**Crystals of space group P4/mmm: formation energy, density of states near the Fermi level and density**

Using VASP, the formation energy, density of states near the Fermi level and density were calculated at the PBE level for 9 crystals of space group P4/mmm, and the values are summarised in the following table. The column for mean atomic mass requires no calculation, since it is fixed by the formula of each crystal. The volumes obtained with PBE tend to be slightly larger than measured ones, so the densities are correspondingly slightly underestimated.

```
crystal,formation energy (eV/atom),DOS within 0.2 eV of the Fermi level (states/eV per atom),density (g/cm³),mean atomic mass (u)
Fe2PdIr,-0.02,1.12,12.55,103
La2TiMnO6,-2.91,0.32,6.55,48
Sr2NbSbO6,-2.38,0.18,5.51,49
Zr2HfTiN4,-1.72,0.40,8.40,58
Zn2Al3Ni5,-0.50,0.51,6.92,51
Sr2NbBiS6,-0.95,0.15,4.27,67
Fe4CoNi2Pt,0.00,1.10,10.07,74
Ca2LiInO4,-1.96,0.12,4.06,33
Ta2IrW,-0.32,0.64,18.34,184
```

A higher density is, on the whole, accompanied by a higher density of states near the Fermi level. This tendency is not without exceptions. Zr2HfTiN4 has a higher density than Zn2Al3Ni5 (8.40 g/cm³ against 6.92 g/cm³), yet its density of states near the Fermi level is lower (0.40 states/eV per atom against 0.51 states/eV per atom). Fe2PdIr shows the highest density of states near the Fermi level (1.12 states/eV per atom) and Ca2LiInO4 the lowest (0.12 states/eV per atom). Separating the table into the 3 crystals that contain oxygen and the others gives mean densities of states near the Fermi level of 0.21 states/eV per atom and 0.65 states/eV per atom respectively.